### Table of formation energy and volume per atom, crystals that contain gold

Calculated values (PBEsol, VASP) of the formation energy and volume per atom are tabulated for 8 crystals that contain gold.

| crystal | structure | formation energy (eV/atom) | volume per atom (Å³) |
|---|---|---|---|
| KNa5Au2O2 | I4/mmm | -0.75 | 20.3 |
| Hf2Ti2ZnAu | Cm | -0.29 | 17.7 |
| Hf3Ti3Al2Au | Amm2 | -0.27 | 18.4 |
| SrCu3AuSb2 | R3m | -0.26 | 19.8 |
| Nb3Au | Pm-3n | -0.14 | 17.5 |
| ZrTa5Au2 | P-4m2 | -0.12 | 17.8 |
| Ag3Au2Pd3 | P4mm | -0.08 | 15.8 |
| InCuAgAu | P4/mmm | -0.05 | 16.5 |

A higher formation energy tends to go with a smaller volume per atom, though not in every case. An exception is SrCu3AuSb2: its formation energy is higher than that of Hf2Ti2ZnAu (-0.26 eV/atom against -0.29 eV/atom), yet its volume per atom is larger (19.8 Å³ against 17.7 Å³).

Calculations of this kind do not show whether all of these crystals can be made. Some of them exist only on paper.